### Comparing crystals of space group I-4 by band gaps

For 7 crystals of space group I-4, we calculated the band gaps with LDA, using Quantum ESPRESSO 7.5, and gathered the results in the table. For the geometry, an earlier relaxation with PBEsol was used. The mean atomic mass is not a calculated result. It follows directly from each crystal's formula. Whether all of these crystals can be made remains an open question that calculations of this kind do not answer, and some exist only on paper.

```
crystal     band gap (eV)  mean atomic mass (u)
Au2SnPbTe4           0.00                 153.8
Cu2SnPbTe4           0.00                 120.4
AlGaCu2Se4           0.41                  67.5
GaTlCu2S4            0.00                  66.2
LiSiBSe4             2.54                  51.7
LiSiBS4              2.85                  24.9
LiSiBO4              6.45                  15.7
```

Swap one element for the next one down its group, and the band gap goes down every time: LiSiBO4 6.45 eV, LiSiBS4 2.85 eV, LiSiBSe4 2.54 eV. Here mean atomic mass and band gap pull in opposite directions. Where the mean atomic mass is higher, the band gap is usually smaller. Not every crystal fits. AlGaCu2Se4 has a mean atomic mass of 67.5 u and GaTlCu2S4 one of 66.2 u, so the mean atomic mass of AlGaCu2Se4 is higher. Yet the band gap of AlGaCu2Se4 is larger: 0.41 eV against 0.00 eV. Among the 3 crystals that contain boron, the mean band gap is 3.95 eV. The remaining crystals average 0.10 eV.